## Elastic constant C11 and mean nearest-neighbour distance of crystals that contain gold

The table lists the elastic constant C11 and mean nearest-neighbour distance of 13 crystals that contain gold, calculated with EAM in LAMMPS.

```
crystal	C11 (GPa)	mean nearest-neighbour distance (Å)
MgAu (CsCl type)	86.2	2.9159
Ag2Au3Pt (P4mm)	213.3	2.8161
AuPt (WC type)	223.3	2.8110
Zr4CoAu (I422)	125.5	2.8106
FeAu3 (Cu3Au type)	218.1	2.7990
AlAuPd6 (P4/mmm)	199.1	2.7804
MgAlAu2 (P6_3/mmc)	101.8	2.7792
NiAg2Au4Pt (P4/mmm)	232.3	2.7585
Cu3Au5 (I4/mmm)	281.9	2.7449
CuAu (P4/mmm)	193.2	2.7080
TiCu2Au (F-43m)	92.8	2.6919
Al2Cu2Au3Pd2 (P3m1)	143.7	2.6439
CoCuAu (P3m1)	213.7	2.5886
```

The elastic constant C11 ranges from 86.2 GPa for MgAu to 281.9 GPa for Cu3Au5. In this table, the elastic constant C11 and the mean nearest-neighbour distance show no clear relation. On average, the elastic constant C11 is 223.0 GPa for the 3 crystals that contain platinum and 165.6 GPa for the rest.